What follows is a set of 8 crystals of three elements, with the refractive index at 193 nm, extinction coefficient at 589 nm, reflectance at 589 nm and band gap of each worked out by calculation with mTASK in VASP. The structures used here come from an earlier relaxation with r2SCAN, a different method from the one used for the values.

```
crystal  structure  refractive index at 193 nm  extinction coefficient at 589 nm  reflectance at 589 nm (%)  band gap (eV)
CdGeP2       P-4m2                         2.1                             0.316                      25.76            0.6
CdSiP2       P-4m2                         2.1                             0.163                      23.89            1.3
ZnGeO3         R3c                         2.1                             0.000                       9.71            3.2
CdSnP2       P-4m2                         2.1                             0.489                      28.30            1.0
ZnSiO3         R3c                         2.0                             0.000                       7.59            5.7
CdPbP2       P-4m2                         2.0                             1.270                      31.09            0.0
CdHgS2      P4/mmm                         1.4                             0.199                      23.20            0.0
CsPbI3        Cmcm                         1.1                             0.000                      11.05            3.7
```

The series CdSiP2 0.163, CdGeP2 0.316, CdSnP2 0.489, CdPbP2 1.270 shows the extinction coefficient at 589 nm increasing steadily as one element is swapped for the next one down its group. Where the extinction coefficient at 589 nm is higher, the reflectance at 589 nm is usually higher as well. One pair that breaks the pattern is CdHgS2 and CdSiP2. Although CdHgS2 has a higher extinction coefficient at 589 nm (0.199, compared with 0.163 for CdSiP2), its reflectance at 589 nm is lower (23.20 %, compared with 23.89 %).